This table holds the gap between filled and empty levels and maximum atomic spin moment for 6 lead-doped crystals that contain oxygen. None of it is measured: the numbers were computed with PBE, using SIESTA 5.4.2. Before these calculations, all structures had been relaxed with PBEsol.

| crystal | crystal structure | defect | gap between filled and empty levels (eV) | max. spin moment of an atom (μB) |
|---|---|---|---|---|
| AlInO3 | R32 | Pb-doped, cell of 40 atoms | 0.000 | 0.22 |
| AlGaIn2O6 | P-6m2 | Pb-doped, cell of 30 atoms | 0.000 | 0.22 |
| AlGaO3 | C2/m | Pb-doped, cell of 30 atoms | 0.000 | 0.24 |
| Sc2GaInO6 | R3 | Pb-doped, cell of 40 atoms | 0.116 | 0.24 |
| ScInSi2O7 | C2 | Pb-doped, cell of 44 atoms | 0.178 | 0.26 |
| AlBiO3 | R3c | Pb-doped, cell of 40 atoms | 0.232 | 0.24 |

The mean gap between filled and empty levels is 0.039 eV among the 3 crystals that contain gallium and 0.137 eV among the rest. Where the gap between filled and empty levels is larger, the maximum atomic spin moment is usually larger too. Take Pb-doped AlBiO3 (gap between filled and empty levels 0.232 eV, maximum atomic spin moment 0.24 μB) and Pb-doped ScInSi2O7 (gap between filled and empty levels 0.178 eV, maximum atomic spin moment 0.26 μB). The first has the larger gap between filled and empty levels, but its maximum atomic spin moment is smaller, which goes against the trend.